## Crystals that contain bismuth: volume per atom and density

So far, 13 crystals that contain bismuth have been calculated with revPBE in SIESTA 5.4.2, and their volume per atom and density are listed in the table. Unlike the other columns, the mean atomic mass comes from the formula and not from the calculations.

| crystal | structure | mean atomic mass (u) | volume per atom (Å³) | density (g/cm³) |
|---|---|---|---|---|
| NaYBi | I4/mmm | 107.0 | 30.52 | 5.8 |
| LiBi | P4/mmm | 108.0 | 24.91 | 7.2 |
| La5Bi3 | P6_3/mcm | 165.2 | 35.79 | 7.7 |
| AlBi3N4 | P-43m | 88.7 | 19.07 | 7.7 |
| AlGa5Bi6 | Cm | 135.8 | 34.85 | 6.5 |
| AgBiS2 | R-3m | 95.2 | 23.51 | 6.7 |
| CuBiTeSe | Pmc2_1 | 119.8 | 31.10 | 6.4 |
| MgGeBiP | R3m | 84.2 | 27.63 | 5.1 |
| Ni2AuBi | Heusler | 130.8 | 16.15 | 13.4 |
| SrAg4Bi2 | R-3m | 133.9 | 26.30 | 8.5 |
| RbBi2 | cubic Laves | 167.8 | 40.29 | 6.9 |
| LaBi | rock salt | 173.9 | 37.82 | 7.6 |
| AlBiO3 | P6_3/mmc | 56.8 | 13.62 | 6.9 |

Where the mean atomic mass is higher, the volume per atom is usually larger too. For Ni2AuBi and MgGeBiP, things go the other way: Ni2AuBi leads in mean atomic mass with 130.8 u against 84.2 u, but its volume per atom is smaller, at 16.15 Å³ compared with 27.63 Å³. Ranked by volume per atom, RbBi2 stands at the top with 40.29 Å³ and AlBiO3 at the bottom with 13.62 Å³. With revPBE, calculated volumes tend to be slightly too large, and densities accordingly slightly too low.